The following table gives the transverse speed of sound and Poisson's ratio for 9 crystals that contain tin. These values come from PET-MAD-S 1.6 calculations carried out in UPET.

| crystal | transverse speed of sound (km/s) | Poisson's ratio |
|---|---|---|
| Ag2SiSn (Pmn2_1) | 1.293 | 0.415 |
| CuAg2Sn (P2_1/m) | 1.503 | 0.386 |
| CdCu2SnTe4 (Aem2) | 1.596 | 0.347 |
| Sn3P4 (P6_3/m) | 2.178 | 0.330 |
| Mg4CuAu3Sn4 (P-43m) | 2.113 | 0.286 |
| SnP (rock salt) | 2.643 | 0.264 |
| CaSnTe2 (P4/mmm) | 2.151 | 0.252 |
| SnC (zinc blende) | 3.551 | 0.238 |
| Sc2Sn2Te5 (Cm) | 2.038 | 0.237 |

The highest Poisson's ratio in the set belongs to Ag2SiSn, at 0.415, while Sc2Sn2Te5 has the lowest Poisson's ratio, at 0.237. A higher Poisson's ratio is, in most cases, accompanied by a lower transverse speed of sound. Sn3P4 departs from this trend. Its Poisson's ratio is higher than that of Sc2Sn2Te5 (0.330 against 0.237), yet its transverse speed of sound is higher (2.178 km/s against 2.038 km/s). The Poisson's ratio of SnC (0.238) is close to that of Sc2Sn2Te5 (0.237), whereas their transverse speed of sound differs clearly, 3.551 km/s compared with 2.038 km/s.